# Data brief: mean nearest-neighbour distance and band gap of crystals of space group Pm that contain sulfur

The table lists the mean nearest-neighbour distance and band gap of 10 crystals of space group Pm that contain sulfur, calculated with LDA in CP2K 2026.2.

```
crystal	mean nearest-neighbour distance (Å)	band gap (eV)
SnSeS	2.612	0.5
CdCoSb2S2	2.396	0.0
Cd4TeSe2S	2.585	0.3
ZnHg3SeS3	2.426	0.0
Al4TeSeS2	2.347	1.5
Bi2Sb6Te6SeS5	2.863	0.4
FeCoSb2PS	2.310	0.0
Bi2Sb2Te2SeS3	2.791	0.4
In4TeSeS2	2.588	0.3
Ga4TeSeS2	2.363	1.2
```

Sorting by mean nearest-neighbour distance does not bring the band gap into any clear order.